Debye temperature, volume per atom, Poisson's ratio and bulk modulus of crystals that contain silicon from calculation

Below are 6 crystals that contain silicon. Their Debye temperature, volume per atom, Poisson's ratio and bulk modulus come from r2SCAN calculations carried out in GPAW 26.7.0.

```
crystal,structure,elastic Debye temperature (K),volume per atom (Å³),Poisson's ratio,bulk modulus (GPa)
NbSi2,I4/mmm,670,14.7,0.19,179.1
BeSiAs2,I-42d,486,19.0,0.20,84.6
ZnSiAs2,I-42d,384,21.5,0.24,77.9
Si3Ge5,Amm2,392,23.1,0.24,74.1
SiSn,rock salt,269,22.1,0.33,73.6
Mg4SiGe,P4/mmm,525,21.4,0.17,58.9
```

Comparing any two crystals, the one with the higher Debye temperature usually has the smaller volume per atom. For Si3Ge5 and ZnSiAs2, the Debye temperature is 392 K and 384 K, and the volume per atom is 23.1 Å³ and 21.5 Å³. Here the crystal with the higher Debye temperature has the larger volume per atom, against the tendency.